# Crystals that contain oxygen and their computed effective electron mass and band gap

For 9 crystals that contain oxygen I ran PBEsol calculations in CP2K 2026.2. The table shows the resulting effective electron mass and band gap. All geometries had been relaxed with PBE before I ran these calculations. The mean atomic mass isn't a calculated result. It follows directly from the formula.

```
crystal,structure,electron mass (mₑ),band gap (eV),mean atomic mass (u)
LaYO3,Pnma,2.0,4.690,55
Si2GeO6,C222,0.5,4.330,25
Na3TaH6O7,R3,0.5,4.115,22
Sr2ZrHfO6,P4/mcc,0.7,3.749,54
Sr2HfTiO6,P4/mcc,0.8,2.531,50
NbAsO4,Pnna,1.0,2.338,39
WSnO5,I4mm,1.0,1.924,55
ZnNiSi2O6,C2/c,3.8,1.410,28
ZnCdSn2O4,P4mm,0.2,0.698,60
```

ZnNiSi2O6 has the largest effective electron mass in the table at 3.8 mₑ, and ZnCdSn2O4 has the smallest effective electron mass at 0.2 mₑ. As far as I can tell, the mean atomic mass doesn't follow the effective electron mass here, in either direction.